## Films that contain nitrogen: mean nearest-neighbour distance and minimum direct gap

Using the unnamed code and PBE, we calculated the mean nearest-neighbour distance and minimum direct gap of 15 films that contain nitrogen, and the table that follows lists them for each crystal.

```
crystal         crystal structure    film  mean nearest-neighbour distance (Å)  minimum direct gap (eV)
ScN(001)                rock salt   6.8 Å                                 2.20                     0.18
Y2Sc3N5(110)               I4/mmm   7.1 Å                                 2.24                     0.24
NbN(110)                   I4_1md  17.5 Å                                 2.19                     0.27
Sn3N4(0001)                P6_3/m   6.9 Å                                 2.02                     0.27
ZnGeN2(11-20)                 R3m   8.1 Å                                 1.86                     0.43
InN(11-20)               wurtzite  10.7 Å                                 2.14                     0.43
YScInN3(11-20)               P3m1   6.7 Å                                 2.15                     0.90
Sc2AlN3(110)               I4/mmm   4.4 Å                                 2.05                     1.12
In5AsN4(100)                 Imm2   3.7 Å                                 2.14                     1.46
SiGeN2O(010)                   Cm   7.5 Å                                 1.70                     1.58
AlGa4InN6(010)                 Cm  14.7 Å                                 1.93                     1.59
In2PN(11-20)                 P3m1   3.9 Å                                 2.18                     1.61
Ga2AsN(11-20)                 R3m   3.6 Å                                 2.01                     2.16
AlN(10-10)               wurtzite   5.4 Å                                 1.80                     2.64
Al2BN3(100)                Cmc2_1   8.9 Å                                 1.69                     2.73
```

- There is a general tendency in the table for the minimum direct gap to decrease as the mean nearest-neighbour distance increases.
- Not every pair follows the trend. Compare In2PN(11-20) and ZnGeN2(11-20): the mean nearest-neighbour distance is 2.18 Å for In2PN(11-20) and 1.86 Å for ZnGeN2(11-20), while the minimum direct gap is 1.61 eV and 0.43 eV, so here the minimum direct gap is larger for the crystal whose mean nearest-neighbour distance is larger.
- In mean nearest-neighbour distance, SiGeN2O(010) and Al2BN3(100) hardly differ (1.70 Å against 1.69 Å). In minimum direct gap, however, they do: 1.58 eV for SiGeN2O(010), 2.73 eV for Al2BN3(100).